Each row of the table is one of 8 crystals of space group P-3m1 that contain sulfur. The columns give the minimum direct gap, density and formation energy. These are results of r2SCAN+D3(BJ) calculations in GPAW.

| crystal | minimum direct gap (eV) | density (g/cm³) | formation energy (eV/atom) |
|---|---|---|---|
| HfSeS | 1.33 | 6.784 | -1.73 |
| BaAg2S2 | 1.33 | 5.826 | -1.08 |
| Ga2SeS | 1.81 | 4.495 | -0.75 |
| BaNa2S2 | 3.62 | 3.080 | -1.80 |
| BaLi2S2 | 3.40 | 3.177 | -1.89 |
| ZrSnS4 | 1.92 | 4.122 | -1.25 |
| In2SeS | 1.06 | 5.067 | -0.71 |
| ZrHf3S8 | 1.43 | 5.455 | -1.90 |

- The minimum direct gap and the density tend to move in opposite directions. There may be exceptions.
- An exception is HfSeS. Its minimum direct gap of 1.33 eV is larger than the 1.06 eV of In2SeS. Its density of 6.784 g/cm³ is higher than the 5.067 g/cm³ of In2SeS.
- Averaged over the 3 crystals that contain barium, the density is 4.028 g/cm³. Averaged over the others, it is 5.185 g/cm³.